Below are 14 crystals of space group P6/mmm. For each one the table gives the density, electron mean free path at 300 K, Drude plasma energy and c-axis product of resistivity and mean free path, as calculated with PBEsol in the unnamed plane-wave code.

| crystal | density (g/cm³) | electron mean free path at 300 K (nm) | Drude plasma energy (eV) | c-axis product of resistivity and mean free path (×10⁻¹⁶ Ω m²) |
|---|---|---|---|---|
| BaLi5 | 1.69 | 3.94 | 3.40 | 10.36 |
| AlB2 | 3.18 | 28.77 | 9.04 | 6.74 |
| SrGa2 | 5.03 | 6.93 | 3.89 | 33.20 |
| YB2 | 5.17 | 10.02 | 5.29 | 14.26 |
| LaZn5 | 7.41 | 6.68 | 4.15 | 12.64 |
| SrGa2Ag3 | 7.53 | 5.78 | 5.28 | 10.95 |
| YCu5 | 7.88 | 10.18 | 5.74 | 6.33 |
| SrAg5 | 8.32 | 16.56 | 6.44 | 8.05 |
| CsAu2 | 9.14 | 17.57 | 3.89 | 216.92 |
| LuB2 | 10.02 | 11.72 | 5.91 | 11.44 |
| NaAu2 | 12.42 | 31.18 | 7.30 | 9.09 |
| SrGa2Pt3 | 12.45 | 14.61 | 5.62 | 7.18 |
| TaCu2 | 12.80 | 11.59 | 4.86 | 7.26 |
| Cu2W | 13.54 | 4.29 | 4.63 | 6.90 |

In most cases, the crystals with a higher Drude plasma energy also show a longer electron mean free path at 300 K. Exceptions exist. For YB2, the Drude plasma energy is 5.29 eV and the electron mean free path at 300 K 10.02 nm, for CsAu2 they are 3.89 eV and 17.57 nm, so the Drude plasma energy of YB2 is higher while its electron mean free path at 300 K is shorter.